A comparison of bulk modulus, Young's modulus and formation energy among crystals that contain germanium

Using PET-MAD-S 1.6 calculations run in UPET 0.3.1, the bulk modulus, Young's modulus and formation energy were determined for 10 crystals that contain germanium. The results are shown below.

| crystal | structure | bulk modulus (GPa) | Young's modulus (GPa) | formation energy (eV/atom) |
|---|---|---|---|---|
| W2MoSiGe5 | C2 | 173.43 | 298.11 | 0.0349 |
| LiAgGeS3 | P2_1 | 42.00 | 41.02 | −0.6887 |
| GeSn4C | Cm | 58.88 | 72.24 | 0.4236 |
| Y2MgGeS6 | P-6m2 | 62.54 | 38.54 | −1.4646 |
| Si4GeSn3 | Pm | 61.42 | 84.08 | 0.1334 |
| Si4GeSn | P3m1 | 73.37 | 105.83 | 0.1034 |
| HgGeBi2 | P3m1 | 38.90 | 21.96 | 0.2377 |
| Sc2GeS | R-3m | 80.29 | 121.96 | −1.5222 |
| W2MoSi3Ge3 | C2 | 178.63 | 323.46 | −0.0772 |
| Ca3Hf3Ge2C2 | P-4m2 | 93.60 | 151.32 | −0.3486 |

The Young's modulus ranges from 21.96 GPa for HgGeBi2 to 323.46 GPa for W2MoSi3Ge3. The Young's modulus and the bulk modulus broadly rise together. Where the Young's modulus is higher, the bulk modulus is usually higher too. The trend does not hold for every pair. For GeSn4C the Young's modulus is 72.24 GPa, higher than the 38.54 GPa of Y2MgGeS6, but the bulk modulus of GeSn4C is 58.88 GPa, which is lower than the 62.54 GPa found for Y2MgGeS6. The 4 crystals that contain silicon have a mean Young's modulus of 202.87 GPa, while the mean for the remaining crystals is 74.51 GPa.